### Crystals that contain selenium and their calculated maximum zone-centre phonon frequency without LO shift, density, band gap and minimum optical phonon frequency

Using VASP with PBE, the maximum zone-centre phonon frequency without LO shift, density, band gap and minimum optical phonon frequency were calculated for 9 crystals that contain selenium, and the results are collected below.

| crystal | structure | max. phonon at Γ, no LO shift (cm⁻¹) | density (g/cm³) | band gap (eV) | min. optical phonon at Γ (cm⁻¹) |
|---|---|---|---|---|---|
| Rb2K2Se3S3 | Cm | 431.99 | 3.0 | 0.9 | 33.91 |
| Na3NbSe4 | I-43m | 289.48 | 3.8 | 1.3 | 56.62 |
| OsSe2 | Pa-3 | 263.10 | 10.6 | 0.0 | 116.22 |
| CaHgSnSe3 | P-6 | 238.55 | 4.7 | 0.4 | 25.31 |
| CaZnSe2 | P3m1 | 224.97 | 3.7 | 1.3 | 42.26 |
| LiSbSe2 | Cm | 219.36 | 4.8 | 0.2 | 36.15 |
| TaSe4 | P4/mcc | 219.02 | 7.1 | 0.0 | 89.69 |
| RhSe2 | Pa-3 | 216.49 | 7.7 | 0.0 | 69.10 |
| PbSe | wurtzite | 117.70 | 6.5 | 1.2 | 15.77 |

As a rule, though not without exception, the crystals with a larger band gap show a lower density. The tendency does not hold for Na3NbSe4 and Rb2K2Se3S3. Although Na3NbSe4 has a larger band gap (1.3 eV, against 0.9 eV for Rb2K2Se3S3), its density of 3.8 g/cm³ is higher than the 3.0 g/cm³ of Rb2K2Se3S3. A further exception concerns PbSe and CaHgSnSe3. PbSe has the larger band gap (1.2 eV against 0.4 eV), yet its density (6.5 g/cm³) is higher than that of CaHgSnSe3 (4.7 g/cm³).